We calculated the minimum direct gap and effective electron mass of 12 crystals that contain nitrogen with WC, using GPAW, and collect the values below.

```
crystal	minimum direct gap (eV)	electron mass (mₑ)
InBN2 (P3m1)	0.81	0.18
ScInN2 (P3m1)	1.44	0.20
Al3P2N (I-4m2)	0.82	0.23
NaGeNO (R3m)	0.45	0.27
YAlN2 (R-3m)	2.06	0.31
YScGaN3 (P3m1)	1.76	0.35
GaBN2 (P3m1)	2.99	0.36
BN (zinc blende)	8.84	0.38
YGaN2 (R-3m)	1.90	0.40
AlB2N3 (Imm2)	3.15	0.40
TiSi5N8 (F-43m)	3.17	1.43
NaN3 (R-3m)	4.49	1.48
```

The table shows a tendency for the effective electron mass to rise along with the minimum direct gap. ScInN2 and NaGeNO go against this tendency. ScInN2 has the larger minimum direct gap (1.44 eV against 0.45 eV), yet its effective electron mass, 0.20 mₑ, is smaller than that of NaGeNO, 0.27 mₑ. The minimum direct gap spans from 0.45 eV for NaGeNO to 8.84 eV for BN.